For 10 crystals of space group I-4m2, we calculated the effective electron mass, Poisson's ratio and transverse speed of sound with LDA in SIESTA 5.4.2, and the results are listed in the table.

```
crystal	electron mass (mₑ)	Poisson's ratio	transverse speed of sound (km/s)
Al2CuAsS2	0.30	0.32	3.15
MgScS2I	0.89	0.42	1.78
Zn3Te2Se	0.08	0.32	2.04
ScNbSiGeO8	2.09	0.32	4.47
Al2CuAsTe2	0.22	0.31	2.46
SiGeSn2O8	0.23	0.33	3.66
AlIn2N3	0.11	0.32	3.27
Mg5TeSe4	0.18	0.36	2.15
Mg3Te2Se	0.18	0.36	1.90
Al2CuAsSe2	0.16	0.32	2.65
```

If you look for a link between effective electron mass and transverse speed of sound in these data, you will not find a clear one. Going down a group in Al2CuAsS2 0.30 mₑ, Al2CuAsSe2 0.16 mₑ, Al2CuAsTe2 0.22 mₑ does not give a steady trend in the effective electron mass. If we sort the table by effective electron mass, ScNbSiGeO8 comes out on top with 2.09 mₑ and Zn3Te2Se at the bottom with 0.08 mₑ.